Computed refractive index and mean nearest-neighbour distance for crystals of space group Pmmn

Using VASP 6.6.1 and PBE+D3(BJ), we obtained the refractive index and mean nearest-neighbour distance of 9 crystals of space group Pmmn, listed in the table that follows.

| crystal | long-wavelength refractive index | mean nearest-neighbour distance (Å) |
|---|---|---|
| AlOF | 1.571 | 1.852 |
| AlHO2 | 1.700 | 1.431 |
| AlClO | 1.751 | 2.013 |
| InBrO | 2.050 | 2.333 |
| AlIO | 2.153 | 2.156 |
| ZrNCl | 2.340 | 2.296 |
| V2O5 | 2.365 | 1.702 |
| ZrBrN | 2.408 | 2.345 |
| GaSBr | 2.525 | 2.455 |

Looking at the mean nearest-neighbour distance, the largest value belongs to GaSBr (2.455 Å) and the smallest to AlHO2 (1.431 Å). The refractive index and the mean nearest-neighbour distance largely go together in this set: a higher refractive index usually comes with a larger mean nearest-neighbour distance. Compare V2O5 and InBrO. V2O5 has the higher refractive index, 2.365 against 2.050, yet the mean nearest-neighbour distance of V2O5, at 1.702 Å, is smaller than the 2.333 Å of InBrO.